Below are 9 crystals of space group P3m1. The columns give their densities of states near the Fermi level. These values come from PBEsol calculations in Quantum ESPRESSO. A separate relaxation with PBE+D3(BJ) gave the crystal structures. The mean atomic mass does not come from the calculations. The formula fixes it.

```json
[
  {"crystal": "HfPtSe3S", "mean atomic mass (u)": 107.1, "DOS within 0.2 eV of the Fermi level (states/eV per atom)": 0.11},
  {"crystal": "Re2Se3S", "mean atomic mass (u)": 106.9, "DOS within 0.2 eV of the Fermi level (states/eV per atom)": 0.71},
  {"crystal": "PtSnSe3S", "mean atomic mass (u)": 97.1, "DOS within 0.2 eV of the Fermi level (states/eV per atom)": 0.15},
  {"crystal": "VWTeS3", "mean atomic mass (u)": 76.4, "DOS within 0.2 eV of the Fermi level (states/eV per atom)": 0.46},
  {"crystal": "NbBrN", "mean atomic mass (u)": 62.3, "DOS within 0.2 eV of the Fermi level (states/eV per atom)": 1.06},
  {"crystal": "NaLiNbSe2", "mean atomic mass (u)": 56.2, "DOS within 0.2 eV of the Fermi level (states/eV per atom)": 0.40},
  {"crystal": "Ti2SeS3", "mean atomic mass (u)": 45.1, "DOS within 0.2 eV of the Fermi level (states/eV per atom)": 0.25},
  {"crystal": "NaLiNbS2", "mean atomic mass (u)": 37.4, "DOS within 0.2 eV of the Fermi level (states/eV per atom)": 0.44},
  {"crystal": "NaLiNbO2", "mean atomic mass (u)": 31.0, "DOS within 0.2 eV of the Fermi level (states/eV per atom)": 0.34}
]
```

Knowing the density of states near the Fermi level does not help to predict the mean atomic mass for these crystals. The 5 crystals that contain selenium have a mean density of states near the Fermi level of 0.32 states/eV per atom. The remaining crystals average 0.58 states/eV per atom.